# Crystals that contain iodine: volume per atom and density

The values below are calculated with PBE in VASP and cover the volume per atom and density of 13 crystals that contain iodine. Only the mean atomic mass derives from the formula itself, not from the calculations.

| crystal | structure | mean atomic mass (u) | volume per atom (Å³) | density (g/cm³) |
|---|---|---|---|---|
| Na3I2 | R-3c | 65 | 43.1 | 2.488 |
| Al3Si2I | P4/mmm | 44 | 27.7 | 2.640 |
| Al3Si2I | R3m | 44 | 21.9 | 3.331 |
| Ga3I2 | P-6m2 | 93 | 45.7 | 3.362 |
| Sc2I | cubic Laves | 72 | 28.7 | 4.179 |
| TmI4 | Cmmm | 135 | 48.9 | 4.593 |
| Nd3Si2I | Immm | 103 | 34.8 | 4.894 |
| BeI | CsCl type | 68 | 22.0 | 5.118 |
| Tl3ICl2 | P-3m1 | 135 | 38.0 | 5.905 |
| Ag2I | antifluorite | 114 | 29.2 | 6.495 |
| CuI | NiAs type | 95 | 23.9 | 6.616 |
| Tl3ICl2 | P4/mmm | 135 | 33.0 | 6.791 |
| Sm4TaI | P4/mmm | 152 | 34.0 | 7.406 |

In most cases, the crystal with the higher density also has the higher mean atomic mass. CuI departs from this trend: its density is higher than that of TmI4 (6.616 g/cm³ against 4.593 g/cm³), yet its mean atomic mass is lower (95 u against 135 u). CuI has the lighter atoms, yet TmI4 has the lower density. This follows from the volumes per atom, 48.9 Å³ for TmI4 and 23.9 Å³ for CuI: dividing mass by volume per atom gives the lower density for TmI4.